**Table of surface energy and mean nearest-neighbour distance for films with (10-10) faces**

This table collects calculated surface energy and mean nearest-neighbour distance for 10 films with (10-10) faces. All values come from PBEsol calculations carried out in GPAW.

| crystal | crystal structure | film | surface energy (J/m²) | mean nearest-neighbour distance (Å) |
|---|---|---|---|---|
| ReB2(10-10) | P6_3/mmc | 10.0 Å | 3.562 | 1.913 |
| TaNb2N3(10-10) | R32 | 5.9 Å | 3.258 | 2.100 |
| Ru2B3(10-10) | P6_3/mmc | 7.5 Å | 2.894 | 1.992 |
| Ta2NbP3(10-10) | P-62m | 14.8 Å | 2.828 | 2.494 |
| TiGaNi(10-10) | P-62m | 11.6 Å | 2.414 | 2.454 |
| ScInN2(10-10) | R-3m | 3.8 Å | 1.789 | 2.124 |
| BP(10-10) | wurtzite | 11.0 Å | 1.675 | 1.913 |
| CaGe2(10-10) | P6_3mc | 3.5 Å | 0.883 | 2.621 |
| ScTe(10-10) | NiAs type | 14.0 Å | 0.719 | 2.863 |
| In2BiTe3(10-10) | P-3m1 | 3.8 Å | 0.432 | 2.839 |

TaNb2N3(10-10) and ScInN2(10-10) have almost the same mean nearest-neighbour distance (2.100 Å and 2.124 Å), but their surface energies differ clearly: 3.258 J/m² against 1.789 J/m². There is a general tendency for the surface energy to be lower in crystals with a larger mean nearest-neighbour distance. Compared with BP(10-10), Ta2NbP3(10-10) has the larger mean nearest-neighbour distance (2.494 Å against 1.913 Å) and yet the higher surface energy (2.828 J/m² against 1.675 J/m²).